## Computed elastic constant C12, mean nearest-neighbour distance and density across crystals that contain scandium

The following table gathers 8 crystals that contain scandium, together with their elastic constant C12, mean nearest-neighbour distance and density as calculated at the PBE level in VASP 6.6.1. The calculations cannot tell us whether each of these crystals can be made, and a few of them exist only on paper.

```
crystal	structure	C12 (GPa)	mean nearest-neighbour distance (Å)	density (g/cm³)
ScSn3N4	Pm-3m	104.68	2.4029	6.8
ScAlInN3	P3m1	128.12	2.1909	5.8
Y2Sc2InN5	I4/mmm	70.36	2.2847	5.7
LuScAl2O6	P-3m1	124.45	1.9345	5.6
Sc3InB	Pm-3m	36.54	2.5397	4.2
Sc3AlN4	P4/mmm	61.65	2.1330	4.2
Sc2BN3	I4/mmm	15.56	1.6616	3.6
ScP	rock salt	36.92	2.6577	3.4
```

There is a general tendency in the table for the elastic constant C12 to increase as the density increases. Contrary to this tendency, ScSn3N4 has a higher density than ScAlInN3 (6.8 g/cm³ against 5.8 g/cm³), while its elastic constant C12 is lower (104.68 GPa against 128.12 GPa). Averaged over the 3 crystals that contain aluminium, the elastic constant C12 comes to 104.74 GPa, compared with 52.81 GPa for the rest of the table.